## Computed surface energy, work function and density of states near the Fermi level of films that contain lutetium

Calculations with PBEsol in GPAW 26.7.0 supplied the surface energy, work function and density of states near the Fermi level of the 9 films that contain lutetium shown in the table.

| crystal | crystal structure | film | surface energy (J/m²) | work function (eV) | DOS within 0.2 eV of the Fermi level (states/eV per atom) |
|---|---|---|---|---|---|
| Lu2MgGa(110) | Heusler | 10.0 Å | 1.10 | 3.9 | 0.628 |
| LuBi(001) | rock salt | 9.2 Å | 0.61 | 3.9 | 0.149 |
| LuYMgAl(110) | F-43m | 10.2 Å | 1.23 | 3.9 | 0.877 |
| LuYAgOs(110) | F-43m | 9.7 Å | 1.42 | 3.6 | 0.649 |
| LuTe(10-10) | NiAs type | 10.4 Å | 0.69 | 3.5 | 0.551 |
| LuMg(11-20) | WC type | 9.8 Å | 0.98 | 3.3 | 1.390 |
| LuS(110) | rock salt | 9.4 Å | 1.23 | 3.3 | 0.694 |
| LuZrHf2(11-20) | P-6m2 | 6.4 Å | 1.73 | 3.2 | 1.221 |
| BaLu2Zr(11-20) | P-6m2 | 5.2 Å | 0.82 | 2.6 | 1.364 |

Where the work function is larger, the density of states near the Fermi level is usually lower. Take LuYMgAl(110) and LuTe(10-10). The work function of LuYMgAl(110) is larger, 3.9 eV against 3.5 eV, but its density of states near the Fermi level, 0.877 states/eV per atom, is higher than that of LuTe(10-10), 0.551 states/eV per atom. LuMg(11-20) shows the highest density of states near the Fermi level in the table (1.390 states/eV per atom), while LuBi(001) shows the lowest density of states near the Fermi level (0.149 states/eV per atom).